### Table of maximum atomic spin moment and gap between filled and empty levels for point defects in crystals that contain copper

The table lists 8 point defects in crystals that contain copper together with their maximum atomic spin moment and gap between filled and empty levels, calculated with PBEsol in CP2K.

<table>
<tr><th>crystal</th><th>crystal structure</th><th>defect</th><th>max. spin moment of an atom (μB)</th><th>gap between filled and empty levels (eV)</th></tr>
<tr><td>GaCuSe2</td><td>I-42d</td><td>Ni-doped, cell of 32 atoms</td><td>0.6</td><td>0.0</td></tr>
<tr><td>Cu2ZnSnS4</td><td>I-4</td><td>Cr-doped, cell of 32 atoms</td><td>2.6</td><td>0.3</td></tr>
<tr><td>CuInS2</td><td>P-4m2</td><td>Ni-doped, cell of 32 atoms</td><td>0.6</td><td>0.0</td></tr>
<tr><td>SrCu2S2</td><td>I4/mmm</td><td>H interstitial, cell of 46 atoms</td><td>0.2</td><td>0.0</td></tr>
<tr><td>InCuSe2</td><td>I-42d</td><td>Rh-doped, cell of 32 atoms</td><td>0.0</td><td>0.0</td></tr>
<tr><td>AlCuO2</td><td>P6_3/mmc</td><td>Cu-on-Al antisite, cell of 32 atoms</td><td>0.8</td><td>0.0</td></tr>
<tr><td>NbCu3S4</td><td>P-43m</td><td>Co-doped, cell of 32 atoms</td><td>1.7</td><td>0.4</td></tr>
<tr><td>VCu3Se4</td><td>P-43m</td><td>V-on-Cu antisite, cell of 32 atoms</td><td>1.5</td><td>0.2</td></tr>
</table>

A larger maximum atomic spin moment goes, as a rule, with a larger gap between filled and empty levels. Of Cr-doped Cu2ZnSnS4 and Co-doped NbCu3S4, it is Cr-doped Cu2ZnSnS4 that has the larger maximum atomic spin moment (2.6 μB, against 1.7 μB for Co-doped NbCu3S4). Its gap between filled and empty levels, however, is smaller: 0.3 eV against 0.4 eV. Of all crystals listed, Cr-doped Cu2ZnSnS4 has the largest maximum atomic spin moment (2.6 μB) and Rh-doped InCuSe2 the smallest (0.0 μB).